# Computed minimum direct gap, mean nearest-neighbour distance and density, crystals of space group R3

Calculations with PBEsol in GPAW 26.7.0 gave the minimum direct gap, mean nearest-neighbour distance and density shown below for 8 crystals of space group R3.

\begin{tabular}{lrrr}
\hline
crystal & minimum direct gap (eV) & mean nearest-neighbour distance (Å) & density (g/cm³) \\
\hline
Na2NbBiO6 & 1.644 & 2.05 & 5.93 \\
Al2GaInSe6 & 0.367 & 2.54 & 5.44 \\
Mg2TiSnO6 & 3.231 & 1.97 & 4.79 \\
YAl3O6 & 4.981 & 1.91 & 4.56 \\
CsKPbH6O6 & 2.207 & 1.33 & 4.54 \\
Ga2InP3 & 0.890 & 2.40 & 4.35 \\
Al5InN6 & 2.885 & 1.92 & 4.10 \\
MgTiIn2S6 & 1.067 & 2.46 & 4.04 \\
\hline
\end{tabular}

The mean nearest-neighbour distance is largest for Al2GaInSe6, at 2.54 Å, and smallest for CsKPbH6O6, at 1.33 Å. Sorting by minimum direct gap shows a tendency: a larger minimum direct gap is usually paired with a smaller mean nearest-neighbour distance. The tendency does not hold for Mg2TiSnO6 and CsKPbH6O6. Although Mg2TiSnO6 has the larger minimum direct gap, 3.231 eV against 2.207 eV, its mean nearest-neighbour distance of 1.97 Å is larger than the 1.33 Å of CsKPbH6O6.